For 9 crystals of space group Pa-3 we calculated volume per atom and density with PET-OMat-S, using UPET, and collected the results in the table. Mean atomic masses are listed for reference. They follow from the formula alone.

```
crystal	volume per atom (Å³)	density (g/cm³)	mean atomic mass (u)
NiSe2	17.517	6.8	72.2
AlHO2	6.949	3.6	15.0
InHO2	9.804	6.3	37.0
SnSe2	26.186	5.8	92.2
SnS2	21.828	4.6	60.9
MnSe2	16.410	7.2	71.0
SnO2	11.548	7.2	50.2
PdSe2	20.650	7.1	88.1
ReTe2	23.516	10.4	147.1
```

The volume per atom and the mean atomic mass tend to rise together: a larger volume per atom usually comes with a higher mean atomic mass. Compare SnS2 with NiSe2. With 21.828 Å³, SnS2 has a larger volume per atom than NiSe2 (17.517 Å³), and still its mean atomic mass of 60.9 u is lower than that of NiSe2, which is 72.2 u.